Computed maximum shift of a host atom and outward shift of the neighbours of selected point defects in crystals that contain tantalum

Calculations with CHGNet 0.3.0 in the chgnet package supplied the maximum shift of a host atom and outward shift of the neighbours shown below for 8 point defects in crystals that contain tantalum.

| crystal | crystal structure | defect | max. shift of a host atom (Å) | mean outward shift of neighbours (Å) |
|---|---|---|---|---|
| TaNbCo4 | F-43m | Nb vacancy, cell of 23 atoms | 0.16 | -0.02 |
| Ta2Nb3N5 | P-6m2 | Ta vacancy, cell of 39 atoms | 0.11 | 0.05 |
| La2TaNbO8 | P2 | La vacancy (site 2 of 2), cell of 23 atoms | 0.23 | 0.14 |
| Ta2VO6 | P4_2/mnm | V vacancy, cell of 35 atoms | 0.13 | 0.09 |
| ScTaSi2O8 | I-4m2 | Ta vacancy, cell of 47 atoms | 0.27 | 0.17 |
| TaMoSe2S2 | – | Ta vacancy, sheet, cell of 35 atoms | 0.18 | -0.10 |
| Li2TaNbO6 | R3 | Li-on-Nb antisite, cell of 40 atoms | 0.41 | 0.21 |
| Lu2TaNbO8 | P2 | Lu vacancy (site 2 of 2), cell of 23 atoms | 0.30 | 0.18 |

There is a general tendency for the outward shift of the neighbours to be larger in crystals with a larger maximum shift of a host atom. Compared with the Ta vacancy in Ta2Nb3N5, the Ta vacancy in TaMoSe2S2 has the larger maximum shift of a host atom (0.18 Å against 0.11 Å) and yet the smaller outward shift of the neighbours (-0.10 Å against 0.05 Å). Crystals that contain oxygen, 5 in number, show a mean outward shift of the neighbours of 0.16 Å, compared with -0.02 Å for the rest.